**Results for crystals that contain cadmium: minimum direct gaps**

Using the unnamed code at the r2SCAN+SOC level, we obtain the minimum direct gaps of 8 crystals that contain cadmium, listed in the table. The crystal structures stem from an earlier relaxation with PBEsol. We take the mean atomic mass directly from the formula, not from the calculations.

| crystal | structure | mean atomic mass (u) | minimum direct gap (eV) |
|---|---|---|---|
| Mg2Zn2CdS5 | R3m | 45.21 | 2.336 |
| Mg3Cd3SeS5 | Pmm2 | 54.12 | 1.596 |
| MgCdSe2 | P3m1 | 73.66 | 1.852 |
| ZnCdSe2 | P3m1 | 83.93 | 1.181 |
| ZnCdSe2 | R3m | 83.93 | 1.132 |
| ZnCdTe2 | R3m | 108.25 | 1.029 |
| Cd3HgTe3S | Pmm2 | 119.08 | 0.378 |
| CdPbSe2 | P3m1 | 119.39 | 1.560 |

The minimum direct gap spans from 0.378 eV for Cd3HgTe3S to 2.336 eV for Mg2Zn2CdS5. The table shows a tendency for the mean atomic mass to decrease as the minimum direct gap increases. A comparison of CdPbSe2 and ZnCdSe2 (R3m) runs against this tendency. CdPbSe2 has the larger minimum direct gap of the two (1.560 eV against 1.132 eV), while its mean atomic mass (119.39 u) is higher than that of ZnCdSe2 (R3m) (83.93 u). The mean minimum direct gap is 1.928 eV among the 3 crystals that contain magnesium and 1.056 eV among the others.